**Log entry, crystals of four elements: Poisson's ratio, Debye temperature, longitudinal speed of sound and shear modulus**

The table below lists the Poisson's ratio, Debye temperature, longitudinal speed of sound and shear modulus of 15 crystals of four elements, all calculated with MACE-MPA-0 in MACE 0.3.16.

```
crystal              Poisson's ratio  elastic Debye temperature (K)  longitudinal speed of sound (km/s)  shear modulus (GPa)
ZrHf2NbN4 (Pmm2)                0.32                            473                                 6.3                109.8
YScIn2N4 (Imma)                 0.24                            542                                 6.6                 99.6
Zn4SiGe3N8 (P1)                 0.27                            613                                 7.4                 97.4
NiRu2Si2Ge (P4/mmm)             0.38                            388                                 6.1                 61.9
CoNiMoSi6 (I4mm)                0.33                            480                                 6.9                 60.5
LiSn2BiO6 (R3)                  0.28                            389                                 5.0                 53.4
Li2TaNbO6 (Pmm2)                0.28                            464                                 5.9                 53.1
CoCuSbAs (P3m1)                 0.35                            272                                 4.3                 34.2
SiGe4Sn3C2 (Cm)                 0.33                            274                                 4.5                 28.5
Sn4TeSeS2 (C2/m)                0.33                            202                                 3.6                 18.8
ZnCd5Se4S2 (R3)                 0.34                            195                                 3.6                 15.6
Zn2Hg2PbS5 (Imm2)               0.38                            163                                 3.2                 12.0
Na6CuAgO4 (R-3)                 0.38                            247                                 4.1                 11.1
CsKTl2O2 (P-1)                  0.28                            134                                 2.2                  9.2
Cs4Si2As3P (Cm)                 0.34                            148                                 2.9                  8.4
```

The Debye temperature and the longitudinal speed of sound mostly rise together here, with a few crystals out of step. Take YScIn2N4 (Debye temperature 542 K, longitudinal speed of sound 6.6 km/s) and CoNiMoSi6 (Debye temperature 480 K, longitudinal speed of sound 6.9 km/s). The first has the higher Debye temperature, but its longitudinal speed of sound is lower, which goes against the trend. No crystal in the table has a longitudinal speed of sound above that of Zn4SiGe3N8 (7.4 km/s) or below that of CsKTl2O2 (2.2 km/s). The mean longitudinal speed of sound is 6.8 km/s among the 3 crystals that contain nitrogen and 4.4 km/s among the rest.